Calculated density and elastic constant C13 of crystals of two elements

The following table reports the density and elastic constant C13 of 10 crystals of two elements. All values were computed at the PET-OMAD-S level with UPET.

| crystal | density (g/cm³) | C13 (GPa) |
|---|---|---|
| Si7Ge3 (R3m) | 3.314 | 42 |
| Si3Ge7 (R3m) | 4.512 | 35 |
| TiS (WC type) | 4.639 | 88 |
| Ba3Si2 (P4_32_12) | 4.865 | 22 |
| SrPb2 (CdI2 type) | 8.222 | 16 |
| AgMo3 (P4/mmm) | 10.437 | 181 |
| TaGa3 (I4/mmm) | 10.517 | 68 |
| Ta3Ge5 (P4/mmm) | 11.426 | 133 |
| ZnPt (P4/mmm) | 15.513 | 156 |
| Re2Si (I4/mmm) | 16.510 | 235 |

There is a tendency for the density to increase along with the elastic constant C13: crystals with a higher elastic constant C13 mostly have a higher density. Not all crystals follow this pattern. The elastic constant C13 is higher for Si7Ge3 (42 GPa) than for SrPb2 (16 GPa), whereas the density of Si7Ge3 (3.314 g/cm³) is lower than that of SrPb2 (8.222 g/cm³). The density ranges from 3.314 g/cm³ for Si7Ge3 to 16.510 g/cm³ for Re2Si.